For 14 crystals with the Heusler structure, the following table gives the lattice parameter a and density of states near the Fermi level. These values come from calculations with PBE, carried out in VASP.

```
crystal  a (Å)  DOS within 0.2 eV of the Fermi level (states/eV per atom)
LaInAg2  7.250                                                       0.41
Li2LaPb  7.125                                                       0.41
ScCdAg2  6.780                                                       0.68
TiZnPt2  6.259                                                       0.69
Zn2CuAu  6.179                                                       0.25
LiTiPt2  6.158                                                       0.68
ScZr2Al  6.960                                                       0.99
MgIr2Sn  6.365                                                       0.47
Zr2HfZn  6.888                                                       1.22
Mg2PdPt  6.350                                                       0.37
NbAgRu2  6.304                                                       1.31
ScZn2Ru  6.292                                                       1.09
LaAu2Sn  7.264                                                       0.43
NiCu2Sn  6.083                                                       0.45
```

The lattice parameter a ranges from 6.083 Å for NiCu2Sn up to 7.264 Å for LaAu2Sn, so these two crystals mark the smallest and the largest lattice parameter a in the table. Comparing the lattice parameter a with the density of states near the Fermi level across the table, we find no consistent pattern connecting them. Although TiZnPt2 and NbAgRu2 hardly differ in lattice parameter a (6.259 Å and 6.304 Å), they are clearly apart in density of states near the Fermi level, the values being 0.69 states/eV per atom for TiZnPt2 and 1.31 states/eV per atom for NbAgRu2. Among the crystals in the table, 3 contain lanthanum. Their mean lattice parameter a is 7.213 Å, whereas the mean for the others is 6.420 Å.